# Calculated band gaps for crystals that contain scandium

This log entry collects the band gaps of 14 crystals that contain scandium, calculated at the HSE06 level in the unnamed plane-wave code. No relaxation was part of these runs. The structures had already been relaxed with rVV10. Unlike the other columns, the mean atomic mass was not obtained from the calculations. It follows from the formula. Some of these crystals exist only on paper, and the calculations here do not show which of them can be made.

| crystal | structure | band gap (eV) | mean atomic mass (u) |
|---|---|---|---|
| Sc2PbTe4 | R-3m | 1.053 | 115.4 |
| ScGe2SbTe5 | P3m1 | 0.634 | 105.6 |
| ScGaGe2Te5 | P3m1 | 0.000 | 99.8 |
| Sc2GeTe4 | R-3m | 1.274 | 96.1 |
| Sc2GeTe2Se2 | R3m | 0.000 | 82.2 |
| Sc2TeSe2 | R-3m | 1.799 | 75.1 |
| ScNbPb2F6 | Amm2 | 0.000 | 66.6 |
| ScGeSb3S7 | P3m1 | 1.033 | 58.9 |
| ScGeSbS4 | R3m | 0.716 | 52.5 |
| ScGe2SbS5 | P3m1 | 1.179 | 52.5 |
| ScNbSn2F6 | Amm2 | 0.000 | 48.9 |
| ScB3P4 | Amm2 | 0.000 | 25.2 |
| ScBN2 | P-6m2 | 0.000 | 20.9 |
| ScB3N4 | Amm2 | 1.355 | 16.7 |

A pair worth recording: Sc2PbTe4 and ScGeSb3S7, nearly matched in band gap (1.053 eV, 1.033 eV) but clearly apart in mean atomic mass (115.4 u, 58.9 u). Plotted against each other, band gap and mean atomic mass scatter without a clear trend in this set.